# Longitudinal speed of sound, bulk modulus and transverse speed of sound computed for crystals of space group Pnnm

Values of longitudinal speed of sound, bulk modulus and transverse speed of sound for 16 crystals of space group Pnnm follow. They were calculated with PBEsol in the unnamed code.

| crystal | longitudinal speed of sound (km/s) | bulk modulus (GPa) | transverse speed of sound (km/s) |
|---|---|---|---|
| CaBr2 | 3.18 | 21.17 | 1.730 |
| CaCl2 | 4.11 | 21.48 | 2.350 |
| InSe | 3.03 | 32.24 | 1.742 |
| InS | 3.39 | 33.39 | 1.974 |
| MgCl2 | 5.17 | 36.63 | 2.989 |
| CaF2 | 6.02 | 68.08 | 2.939 |
| MgNb2S4 | 6.13 | 92.18 | 3.605 |
| NiSe2 | 4.77 | 109.91 | 2.276 |
| PtGe2 | 4.41 | 133.11 | 2.315 |
| PtSi2 | 5.44 | 166.21 | 2.843 |
| FeP2 | 8.93 | 201.24 | 5.607 |
| RuP2 | 8.01 | 208.06 | 4.834 |
| OsP2 | 6.83 | 227.77 | 4.140 |
| Pt2B | 4.42 | 253.89 | 1.893 |
| Co2C | 7.40 | 288.83 | 3.815 |
| W2C | 5.92 | 355.85 | 3.265 |

The bulk modulus is highest for W2C (355.85 GPa) and lowest for CaBr2 (21.17 GPa). In most cases a crystal with a higher longitudinal speed of sound also has a higher bulk modulus. MgNb2S4 is an exception: its longitudinal speed of sound is higher than that of Pt2B (6.13 km/s against 4.42 km/s), yet its bulk modulus is lower (92.18 GPa against 253.89 GPa). The series CaF2 68.08 GPa, CaCl2 21.48 GPa, CaBr2 21.17 GPa changes one element down a group, and the bulk modulus drops with each step.